# Table of distance to the site's neighbours and maximum gap near the Fermi level for phosphorus-doped crystals that contain carbon

I calculated the distance to the site's neighbours and maximum gap near the Fermi level of 8 phosphorus-doped crystals that contain carbon with r2SCAN, using the unnamed code, and collect the results in the table below.

| crystal | crystal structure | defect | mean distance to neighbours (Å) | max. gap near the Fermi level (eV) |
|---|---|---|---|---|
| TiSiC2 | Cm | P-doped, cell of 40 atoms | 2.257 | 0.6 |
| C | diamond | P-doped, cell of 54 atoms | 1.697 | 3.9 |
| GeC | wurtzite | P-doped, cell of 48 atoms | 1.839 | 2.7 |
| Si10GeC | Cm | P-doped, cell of 36 atoms | 2.363 | 0.3 |
| SiC | C2/m | P-doped, cell of 72 atoms | 1.891 | 0.4 |
| LiC2O2 | C2/m | P-doped, cell of 50 atoms | 1.518 | 1.2 |
| BC2N | P222_1 | P-doped, −0.8% biaxial strain in the (010) plane, cell of 32 atoms | 1.745 | 1.7 |
| Al2CS | R3m | P-doped, −3.6% biaxial strain in the (0001) plane, cell of 28 atoms | 2.268 | 0.9 |

- The calculated distance to the site's neighbours is smallest for P-doped LiC2O2, with 1.518 Å, and largest for P-doped Si10GeC, with 2.363 Å.
- As a rule, though not without exception, a crystal with a larger distance to the site's neighbours has a smaller maximum gap near the Fermi level here.
- I find a departure from this tendency in P-doped GeC and P-doped LiC2O2. The distance to the site's neighbours is 1.839 Å for P-doped GeC and 1.518 Å for P-doped LiC2O2, so it is larger for P-doped GeC, yet the maximum gap near the Fermi level of P-doped GeC, 2.7 eV, is larger than the 1.2 eV of P-doped LiC2O2.
- Splitting the table, the 3 crystals that contain silicon average 2.170 Å in distance to the site's neighbours, while the others average 1.813 Å.